Below are the calculated minimum direct gap and electron affinity of 12 films that contain tellurium. All values come from LDA calculations in CP2K.

```
crystal            crystal structure                    film  minimum direct gap (eV)  electron affinity (eV)
Sc2GeTe4(100)                  I-4m2                   5.8 Å                     1.10                     4.5
Hg2TeS(11-20)                    R3m                   8.8 Å                     0.69                     4.6
Ga2Cu2Te3Se(110)                   –  8 Å, Se at the surface                     1.00                     4.1
ZnCdTe2(11-20)                  P3m1                   8.8 Å                     1.92                     3.6
Zn5TeS4(100)                   I-4m2                   7.7 Å                     1.45                     3.6
GeSnTeSe(11-20)                  R3m                   6.3 Å                     0.60                     4.4
Na2Te(111)              antifluorite                  16.4 Å                     2.05                     2.3
SnPbTeSe(11-20)                  R3m                   8.8 Å                     0.78                     4.1
Zn2TeSe(11-20)                  P3m1                   4.1 Å                     2.88                     3.0
Cd2HgTe2Se(11-20)               P3m1                   9.0 Å                     1.13                     4.2
Ga2Cu2Te3S(110)                    –   8 Å, S at the surface                     0.97                     4.2
Sc2GeTe2Se2(100)                Imm2                   8.3 Å                     0.51                     4.4
```

As a tendency, the electron affinity is smaller for the crystals with a larger minimum direct gap. Sc2GeTe4(100) does not follow this tendency: its minimum direct gap is larger than that of SnPbTeSe(11-20) (1.10 eV compared with 0.78 eV), yet its electron affinity is larger (4.5 eV compared with 4.1 eV).

Another case is Hg2TeS(11-20), whose minimum direct gap (0.69 eV) is larger than that of Sc2GeTe2Se2(100) (0.51 eV), while its electron affinity (4.6 eV) is larger than that of Sc2GeTe2Se2(100) (4.4 eV). The minimum direct gap ranges from 0.51 eV for Sc2GeTe2Se2(100) to 2.88 eV for Zn2TeSe(11-20). The 3 crystals that contain zinc have a mean minimum direct gap of 2.08 eV. For the others, the mean is 0.98 eV.